Crystals of three elements and their formation energy and minimum direct gap

Below are formation energy and minimum direct gap of 9 crystals of three elements, calculated with r2SCAN using the unnamed code.

| crystal | formation energy (eV/atom) | minimum direct gap (eV) |
|---|---|---|
| In2GeTe (I-42d) | -0.25 | 0.2 |
| ZnSnAs2 (I-42d) | -0.27 | 0.3 |
| V2In4O7 (P-3m1) | -1.82 | 0.6 |
| MgHgS2 (Cm) | -0.94 | 1.5 |
| LuCN (C2/m) | -0.74 | 1.6 |
| GaInO3 (R-3c) | -1.85 | 2.2 |
| BaNb6O16 (Amm2) | -2.96 | 2.9 |
| Zr4HfO10 (I4/m) | -3.70 | 4.2 |
| SiGeO4 (P-6m2) | -2.31 | 5.0 |

Of all entries, In2GeTe has the highest formation energy (-0.25 eV/atom) and Zr4HfO10 the lowest (-3.70 eV/atom). As a rule, the entries with a higher formation energy are those with a smaller minimum direct gap. LuCN and V2In4O7 go against this: LuCN has the higher formation energy of the two (-0.74 eV/atom against -1.82 eV/atom), yet its minimum direct gap is larger, 1.6 eV against 0.6 eV. Averaged over the 5 crystals that contain oxygen, the formation energy is -2.53 eV/atom. The remaining crystals average -0.55 eV/atom.